This table collects the effective hole mass and band gap of 6 crystals that contain selenium. The values come from LDA+U calculations carried out in VASP 6.6.1. Prior to the calculations, each structure was relaxed using r2SCAN. The mean atomic mass is not a computed result. It follows from the chemical formula.

```
crystal           hole mass (mₑ)  band gap (eV)  mean atomic mass (u)
Mg3ZnTe2Se2 (C2)            0.44           1.90                    69
MgZnTeSe (Cc)               0.36           1.72                    74
MgZn3Te2Se2 (C2)            0.30           1.46                    79
Zn2TeSe (I-42d)             0.25           1.30                    84
Cu2SiSe3 (Cc)               0.21           0.59                    65
InCuSeS (P-4)               0.13           0.33                    72
```

The largest effective hole mass in the table belongs to Mg3ZnTe2Se2 (0.44 mₑ), the smallest to InCuSeS (0.13 mₑ). In this table, band gap and effective hole mass rank the crystals identically. Crystals that contain magnesium, 3 in number, show a mean effective hole mass of 0.37 mₑ, while the others show 0.20 mₑ.